**Results for point defects in crystals that contain zinc: maximum atomic spin moment and outward shift of the neighbours**

This step of the workflow collects the maximum atomic spin moment and outward shift of the neighbours of 14 point defects in crystals that contain zinc, each calculated with PBE using VASP.

| crystal | crystal structure | defect | max. spin moment of an atom (μB) | mean outward shift of neighbours (Å) |
|---|---|---|---|---|
| ZnIn2S4 | spinel | Zn-on-In antisite, cell of 28 atoms | 0.08 | -0.08 |
| Zn2HgSn3P6 | P-4m2 | Sn vacancy (site 2 of 2), cell of 23 atoms | 0.00 | -0.08 |
| ZnIn2O4 | spinel | Zn-on-In antisite, cell of 28 atoms | 0.11 | -0.05 |
| Li3Zn2SbO6 | C2/m | Li vacancy (site 1 of 2), cell of 35 atoms | 0.10 | 0.08 |
| ZnCdSnO4 | Pmma | Zn vacancy, cell of 27 atoms | 0.43 | 0.09 |
| Li6ZnO4 | P4_2/nmc | Zn-on-Li antisite (site 2 of 2), cell of 44 atoms | 0.14 | 0.09 |
| Mg5ZnO6 | P2/m | Mg vacancy (site 2 of 3), cell of 23 atoms | 0.22 | 0.11 |
| Mg7ZnO8 | P2/m | Mg vacancy (site 2 of 5), cell of 31 atoms | 0.25 | 0.12 |
| Mg4ZnO5 | R-3m | Mg vacancy (site 2 of 2), cell of 39 atoms | 0.24 | 0.13 |
| MgZnO2 | R-3m | Zn vacancy, cell of 27 atoms | 0.14 | 0.14 |
| Mg3Zn4CdO8 | Pm | Mg vacancy (site 3 of 3), cell of 31 atoms | 0.31 | 0.20 |
| MgZn3O4 | P-43m | Zn vacancy, cell of 31 atoms | 0.24 | 0.22 |
| MgZnSn2O6 | R3 | Sn vacancy (site 2 of 2), cell of 39 atoms | 0.49 | 0.24 |
| Mg3ZnO4 | P-42m | Mg vacancy (site 2 of 2), −1% biaxial strain in the (001) plane, cell of 31 atoms | 0.30 | 0.25 |

The outward shift of the neighbours mostly follows the maximum atomic spin moment, so that a larger maximum atomic spin moment tends to come with a larger outward shift of the neighbours. One exception is the Zn vacancy in ZnCdSnO4 compared with the Zn vacancy in MgZnO2: its maximum atomic spin moment is larger, 0.43 μB against 0.14 μB, but its outward shift of the neighbours of 0.09 Å is smaller than the 0.14 Å of the Zn vacancy in MgZnO2. Taken together, the 8 crystals in the table that contain magnesium have a mean maximum atomic spin moment of 0.27 μB. For the other crystals, the mean is 0.14 μB. Looking at the maximum atomic spin moment column, the Sn vacancy in MgZnSn2O6 comes out on top with 0.49 μB and the Sn vacancy in Zn2HgSn3P6 at the bottom with 0.00 μB.